# Volume per atom and density of crystals that contain cobalt

In this example, 13 crystals that contain cobalt are compared. Their volume per atom and density were calculated with MACE-MPA-0, using MACE. The mean atomic mass is not calculated in the same way as the other columns. It is obtained from the formula alone.

| crystal | structure | mean atomic mass (u) | volume per atom (Å³) | density (g/cm³) |
|---|---|---|---|---|
| Li2CoSnS4 | I-42m | 40 | 21.074 | 3.150 |
| LiCoF4 | P2_1/c | 24 | 11.688 | 3.359 |
| CoNiPdSi6 | P3m1 | 44 | 14.189 | 5.104 |
| CoP | Pnma | 45 | 11.323 | 6.593 |
| CoAgO2 | P6_3/mmc | 50 | 11.510 | 7.170 |
| MnCoAs2 | Pmn2_1 | 66 | 14.265 | 7.674 |
| V2Mn3Ga2Co | R3m | 58 | 12.264 | 7.871 |
| Fe14CoNi | Cmmm | 56 | 11.826 | 7.894 |
| Fe8Co7Ni | P4/mmm | 57 | 11.679 | 8.157 |
| Co2CuPtO4 | P2/c | 55 | 10.634 | 8.598 |
| CoPdSn2 | Pnnm | 101 | 18.997 | 8.802 |
| Fe3Co2Ni2W | Cmm2 | 73 | 11.705 | 10.403 |
| Ta3Co2WMo3 | R3 | 126 | 15.501 | 13.479 |

- In general, the mean atomic mass tends to be higher where the density is higher. This is a tendency, not a strict rule.
- The trend does not hold everywhere. Compared with MnCoAs2, Co2CuPtO4 has a higher density (8.598 g/cm³ against 7.674 g/cm³), but its mean atomic mass is lower (55 u against 66 u).
- Although the atoms of MnCoAs2 are heavier, it is the less dense of the two. This is explained by the room they take up: the volume per atom is 14.265 Å³ for MnCoAs2, compared with 10.634 Å³ for Co2CuPtO4.
- The lowest density in this set, 3.150 g/cm³, belongs to Li2CoSnS4, and the highest density, 13.479 g/cm³, belongs to Ta3Co2WMo3.